The table lists the outward shift of the neighbours and maximum shift of a host atom of 8 point defects in crystals that contain oxygen, calculated with PET-OMAD-S in UPET.

```
crystal        crystal structure                                             defect  mean outward shift of neighbours (Å)  max. shift of a host atom (Å)
TaAgO3                      R-3c                Ta-on-Ag antisite, cell of 30 atoms                                  -0.3                           0.65
ZnCdO2                      P3m1                Zn-on-Cd antisite, cell of 36 atoms                                  -0.2                           0.21
GaIn3O6                       R3  Ga-on-In antisite (site 2 of 3), cell of 40 atoms                                  -0.1                           0.16
ReWO6                     P4/mmm                 Re-on-W antisite, cell of 32 atoms                                   0.0                           0.03
Ba2CaNb4PbO12             I4/mmm                Pb-on-Ba antisite, cell of 40 atoms                                   0.0                           0.40
Re2MoO9                     Cmmm                Mo-on-Re antisite, cell of 24 atoms                                   0.0                           0.03
Ga4InCu3O8                  Pmm2         Cu vacancy (site 2 of 3), cell of 31 atoms                                   0.1                           0.47
HfO2                      P2_1/c                       Hf vacancy, cell of 23 atoms                                   0.2                           0.59
```

No clear relation between outward shift of the neighbours and maximum shift of a host atom was seen in this table.